For 10 crystals that contain aluminium, the volume per atom, density, minimum direct gap and effective electron mass were computed with RPBE+D3, using VASP 6.6.1. The results are given in the table.

```
crystal    structure  volume per atom (Å³)  density (g/cm³)  minimum direct gap (eV)  electron mass (mₑ)
AlGaIn2O6      P-6m2                 11.65             6.02                      2.0                0.23
InAlN2        Pmn2_1                 12.98             5.43                      1.0                0.18
InAlSb2       Pmn2_1                 32.63             4.90                      0.4                0.04
Ga3AlAs4        Amm2                 23.35             4.76                      0.7                0.04
AlInAs2       Pmn2_1                 25.96             4.66                      0.6                0.06
AlB3As4        P-43m                 16.22             4.59                      0.9                0.22
AlGaIn2S6      P-6m2                 21.31             4.04                      0.3                0.09
Al2SbAs        P-4m2                 26.35             3.95                      0.8                0.14
Al4SbAs3        P3m1                 24.75             3.81                      0.7                0.15
AlInP2        Pmn2_1                 23.15             3.65                      1.6                0.21
```

The effective electron mass and the minimum direct gap tend to go together in this table: a larger effective electron mass usually comes with a larger minimum direct gap. Compare AlGaIn2S6 with Ga3AlAs4. Although AlGaIn2S6 has the larger effective electron mass (0.09 mₑ versus 0.04 mₑ), its minimum direct gap of 0.3 eV is smaller than the 0.7 eV of Ga3AlAs4.